**Computed values for crystals of three elements: formation energy, elastic constant C12, elastic constant C11 and Debye temperature**

Below, 7 crystals of three elements are compared by their formation energy, elastic constant C12, elastic constant C11 and Debye temperature, each calculated with PBEsol as implemented in the unnamed plane-wave code.

| crystal | structure | formation energy (eV/atom) | C12 (GPa) | C11 (GPa) | elastic Debye temperature (K) |
|---|---|---|---|---|---|
| ZrHfN2 | P6_3/mmc | -1.9409 | 137 | 524.2 | 612.9 |
| HfTa3C4 | Pm-3m | -0.7793 | 113 | 738.7 | 596.3 |
| TiAl2Rh | P3m1 | -0.3842 | 67 | 181.4 | 437.9 |
| NbIr2Mo5 | P-4m2 | -0.1592 | 178 | 532.3 | 404.6 |
| Ni2CuSn3 | R-3c | -0.2258 | 101 | 162.9 | 306.7 |
| Cd2SeS | R-3m | -0.5103 | 55 | 119.8 | 272.7 |
| La2CuAg | P4/mmm | -0.1529 | 52 | 82.1 | 175.9 |

The highest elastic constant C12 in the table belongs to NbIr2Mo5 (178 GPa), and the lowest to La2CuAg (52 GPa). The elastic constant C11 and the elastic constant C12 tend to rise together, with a higher elastic constant C11 generally accompanied by a higher elastic constant C12. Not every crystal follows this pattern. Compare HfTa3C4 and ZrHfN2, whose elastic constant C11 values are 738.7 GPa and 524.2 GPa, respectively. Although the elastic constant C11 of HfTa3C4 is higher, its elastic constant C12 (113 GPa) is lower than that of ZrHfN2 (137 GPa).